### Computed values of formation energy, band gap and volume per atom for crystals that contain cadmium

This entry records calculated formation energy, band gap and volume per atom for 15 crystals that contain cadmium. All values were obtained with r2SCAN+rVV10 as implemented in the unnamed code.

| crystal | structure | formation energy (eV/atom) | band gap (eV) | volume per atom (Å³) |
|---|---|---|---|---|
| MgCdTe2 | P-4m2 | -0.767 | 2.012 | 34.0 |
| CdSnS2 | P-6m2 | -0.412 | 0.000 | 30.9 |
| CdSnSe2 | P4mm | -0.300 | 0.000 | 27.2 |
| Cd3TeS2 | I4/mmm | -0.594 | 0.000 | 22.7 |
| Mg2ZnCdSe4 | P4/mmm | -1.008 | 0.000 | 20.6 |
| MgCd2Pb3O6 | Imm2 | -1.306 | 0.645 | 17.6 |
| HfIn2CdO4 | P-3m1 | -1.820 | 0.000 | 17.2 |
| CdGeCO | P3m1 | 0.415 | 0.000 | 15.1 |
| ZnCd2O3 | Imm2 | -1.327 | 0.172 | 14.5 |
| MgZnCd2O4 | Amm2 | -1.690 | 0.923 | 14.4 |
| MgZn2Cd3O6 | P31m | -1.585 | 0.715 | 13.8 |
| Ca3CdO4 | P4/mmm | -2.797 | 2.382 | 13.4 |
| HfCdO3 | R-3 | -2.804 | 3.581 | 13.0 |
| Mg4Cd3O7 | C2/m | -2.200 | 1.627 | 11.0 |
| CdSiO3 | R-3 | -2.278 | 3.147 | 10.3 |

On the whole, the formation energy is higher where the volume per atom is larger, though the tendency is not strict. Comparing MgCdTe2 with CdGeCO gives a counterexample. The volume per atom is larger for MgCdTe2 (34.0 Å³ against 15.1 Å³), while the formation energy is lower (-0.767 eV/atom against 0.415 eV/atom). Likewise, HfIn2CdO4 does not follow the tendency when set beside ZnCd2O3. Its volume per atom is larger (17.2 Å³ against 14.5 Å³ for ZnCd2O3), and yet its formation energy (-1.820 eV/atom) is lower than that of ZnCd2O3 (-1.327 eV/atom). The mean formation energy is -1.739 eV/atom among the 10 crystals that contain oxygen and -0.616 eV/atom among those that do not.